We computed density and mean nearest-neighbour distance with r2SCAN in VASP for 15 crystals of space group C222, and the table gives the results. The formula alone gives the mean atomic mass, so that column does not depend on the calculations.

| crystal | density (g/cm³) | mean nearest-neighbour distance (Å) | mean atomic mass (u) |
|---|---|---|---|
| TaNb2Ge6 | 9.20 | 2.6631 | 89.17 |
| Hg6Te4SeS | 7.68 | 2.7315 | 152.08 |
| Ti2NbGe6 | 7.25 | 2.6597 | 69.38 |
| Ti2SiGe3 | 6.16 | 2.5850 | 56.95 |
| Nb2MoSi6 | 5.88 | 2.5511 | 50.03 |
| Ti2VWSi8 | 5.72 | 2.4912 | 46.27 |
| SiSn | 5.64 | 2.6845 | 73.40 |
| HfTi3O8 | 5.17 | 1.9442 | 37.51 |
| ZrTi3Se8 | 4.98 | 2.5430 | 72.22 |
| Hf2GeO6 | 4.48 | 1.8242 | 58.40 |
| Ti2NbVO8 | 4.30 | 1.9524 | 30.63 |
| Mg3Te2Se | 4.08 | 2.7265 | 67.85 |
| Ti3VO8 | 3.94 | 1.9262 | 26.88 |
| Si11Sn | 3.63 | 2.4934 | 35.64 |
| Sr3CaSi8 | 3.28 | 2.6002 | 43.97 |

The largest mean nearest-neighbour distance in the table belongs to Hg6Te4SeS (2.7315 Å), the smallest to Hf2GeO6 (1.8242 Å). As a rule, crystals with a higher mean atomic mass here also have a larger mean nearest-neighbour distance, though not every pair follows it.

Look at Hf2GeO6 and Si11Sn to see that the rule is not strict: Hf2GeO6 has a higher mean atomic mass (58.40 u against 35.64 u), but a smaller mean nearest-neighbour distance (1.8242 Å against 2.4934 Å). Sr3CaSi8 and ZrTi3Se8 form one more exception. Although ZrTi3Se8 has the higher mean atomic mass (72.22 u, compared with 43.97 u for Sr3CaSi8), the mean nearest-neighbour distance of ZrTi3Se8 is smaller, at 2.5430 Å against 2.6002 Å. Keep in mind that some of these crystals exist only on paper, and calculations like these cannot show whether all of them can be made.